Shear modulus, maximum zone-centre phonon frequency without LO shift and bulk modulus for a set of crystals that contain hafnium

The entries in the table are the shear modulus, maximum zone-centre phonon frequency without LO shift and bulk modulus of 14 crystals that contain hafnium, computed with PET-MAD-S 1.6 in UPET. The mean atomic mass is simply obtained from the formula, whereas the other values come from the calculations.

\begin{tabular}{lrrrrr}
\hline
crystal & structure & shear modulus (GPa) & mean atomic mass (u) & max. phonon at Γ, no LO shift (cm⁻¹) & bulk modulus (GPa) \\
\hline
HfC & rock salt & 176.5 & 95.25 & 411 & 219.94 \\
HfNbGa6 & C2/m & 75.9 & 86.22 & 239 & 100.82 \\
Hf5TiC6 & C2/m & 176.5 & 84.37 & 695 & 221.27 \\
HfMoP2 & Imm2 & 102.6 & 84.10 & 372 & 155.54 \\
KHfPBr2 & P-6m2 & 10.6 & 81.67 & 341 & 41.90 \\
Hf2VN3 & P-3m1 & 141.1 & 74.99 & 581 & 247.99 \\
HfTiSi2Ge2 & C2 & 83.3 & 71.30 & 352 & 116.14 \\
Zr2HfNbN4 & P-6m2 & 174.3 & 63.73 & 664 & 237.65 \\
HfTi8 & Amm2 & 55.9 & 62.38 & 230 & 103.77 \\
ScHfB2 & Pmc2\_1 & 100.8 & 61.27 & 651 & 108.52 \\
HfCu2WO6 & R-3 & 72.2 & 58.54 & 807 & 214.85 \\
Zr2HfAl2N5 & R-3m & 136.1 & 48.49 & 718 & 220.68 \\
HfTi5CN5 & Cm & 157.5 & 41.66 & 686 & 248.26 \\
ZrHfAl4C5 & R3m & 139.9 & 39.79 & 844 & 177.37 \\
\hline
\end{tabular}

If we separate the 4 crystals that contain carbon from the others, their mean shear modulus is 162.6 GPa against 95.3 GPa. If the crystals are compared in pairs, the one with the higher bulk modulus mostly has the higher shear modulus too. An exception is found in Hf2VN3 and HfC, where the crystal with the higher bulk modulus, Hf2VN3 (247.99 GPa against 219.94 GPa), has the lower shear modulus, 141.1 GPa against 176.5 GPa. Another case of this kind is HfCu2WO6 compared with ScHfB2. Although the bulk modulus of HfCu2WO6 (214.85 GPa) is higher than that of ScHfB2 (108.52 GPa), the shear modulus of HfCu2WO6 (72.2 GPa) is lower than that of ScHfB2 (100.8 GPa).